The table lists the change in volume per atom, distance to the site's neighbours and density of states near the Fermi level of 11 titanium-doped crystals, calculated with PBEsol in the unnamed code.

| crystal | crystal structure | defect | change in volume (%) | mean distance to neighbours (Å) | DOS within 0.4 eV of the Fermi level (states/eV per atom) |
|---|---|---|---|---|---|
| MnGaCo2 | Heusler | Ti-doped, cell of 32 atoms | 0.9 | 2.46 | 0.573 |
| V | bcc | Ti-doped, cell of 32 atoms | 0.8 | 2.62 | 1.611 |
| TaNb3C4 | Pmm2 | Ti-doped, cell of 32 atoms | −0.5 | 2.22 | 0.244 |
| LuH2 | fluorite | Ti-doped, cell of 24 atoms | −4.3 | 1.98 | 0.213 |
| VRu | CsCl type | Ti-doped, cell of 32 atoms | 0.5 | 2.59 | 1.585 |
| Nb3Mo13 | Pm-3m | Ti-doped, cell of 32 atoms | 0.1 | 2.74 | 0.550 |
| Ta2NbC3 | P-3m1 | Ti-doped, cell of 24 atoms | −0.8 | 2.20 | 0.324 |
| ZrNb3C4 | R-3m | Ti-doped, cell of 32 atoms | −1.3 | 2.23 | 0.336 |
| V7Co | Im-3m | Ti-doped, cell of 32 atoms | 0.8 | 2.57 | 1.329 |
| CrIr3 | Cu3Au type | Ti-doped, cell of 32 atoms | 0.6 | 2.70 | 0.756 |
| Zr5Te4 | I4/m | Ti-doped, cell of 27 atoms | −0.9 | 2.91 | 0.665 |

A higher density of states near the Fermi level is mostly accompanied by a larger change in volume per atom in this table. Compared with Ti-doped MnGaCo2, Ti-doped VRu has a higher density of states near the Fermi level (1.585 states/eV per atom against 0.573 states/eV per atom) and nevertheless a smaller change in volume per atom (0.5 % against 0.9 %). Ti-doped ZrNb3C4 and Ti-doped TaNb3C4 also depart from the trend. Ti-doped ZrNb3C4 has the higher density of states near the Fermi level (0.336 states/eV per atom against 0.244 states/eV per atom) but the smaller change in volume per atom (−1.3 % against −0.5 %). Averaged over the 3 crystals that contain vanadium, the change in volume per atom is 0.7 %, while the other crystals give a mean of −0.8 %. With 0.9 %, the change in volume per atom of Ti-doped MnGaCo2 is the largest in the set. With −4.3 %, that of Ti-doped LuH2 is the smallest.